# Crystals of space group Cmcm that contain selenium: densities

The table below lists the densities of 6 crystals of space group Cmcm that contain selenium, as calculated with PBE in VASP. The mean atomic mass is not a result of the calculations. It follows directly from the chemical formula.

<table>
<tr><th>crystal</th><th>density (g/cm³)</th><th>mean atomic mass (u)</th></tr>
<tr><td>H2Se</td><td>1.796</td><td>27.00</td></tr>
<tr><td>YMg2CdSe</td><td>4.167</td><td>65.78</td></tr>
<tr><td>Se</td><td>4.492</td><td>78.97</td></tr>
<tr><td>PdSn2Se5</td><td>5.367</td><td>92.34</td></tr>
<tr><td>Pb3Te2Se</td><td>7.837</td><td>159.30</td></tr>
<tr><td>PbSe</td><td>7.873</td><td>143.09</td></tr>
</table>

- The highest density is found for PbSe and the lowest for H2Se.
- As the mean atomic mass increases, the density mostly increases too.
- Compare Pb3Te2Se with PbSe. The mean atomic mass is higher for Pb3Te2Se (159.30 u, against 143.09 u), while the density of Pb3Te2Se is lower (7.837 g/cm³, against 7.873 g/cm³).